# Calculated minimum direct gaps for crystals of three elements

Here we look at 9 crystals of three elements. The table shows their minimum direct gaps. We calculated these values with HSE06, using VASP 6.6.1. All structures had been relaxed in advance. That relaxation used r2SCAN, a different method. One column is different from the others. The mean atomic mass comes from the formula, not from the calculations.

```
crystal      structure  mean atomic mass (u)  minimum direct gap (eV)
Li3VO4           I-42m                  17.0                     5.76
ScAlO3        P6_3/mmc                  24.0                     6.30
Si7SnC8          F-43m                  25.7                     2.24
Hf3Si3N8           P-6                  52.3                     3.56
TiSn3S8           R-3m                  55.0                     1.45
ZrSnS4           P-4m2                  56.4                     1.81
Ba2Bi2O5        P2_1/c                  85.8                     3.02
ScPdSb    half-Heusler                  91.0                     1.44
AlAgTe2          I-42d                  97.5                     2.05
```

Which crystal has the largest minimum direct gap? The answer is ScAlO3, with 6.30 eV. The smallest minimum direct gap is found for ScPdSb, with 1.44 eV. The minimum direct gap and the mean atomic mass tend to move in opposite directions. Where the minimum direct gap is larger, the mean atomic mass is usually lower. A few crystals may not follow this. Be careful with this trend. For Ba2Bi2O5, the minimum direct gap is 3.02 eV and the mean atomic mass is 85.8 u. For TiSn3S8, the minimum direct gap is 1.45 eV and the mean atomic mass is 55.0 u. Here the larger minimum direct gap comes with a mean atomic mass that is higher.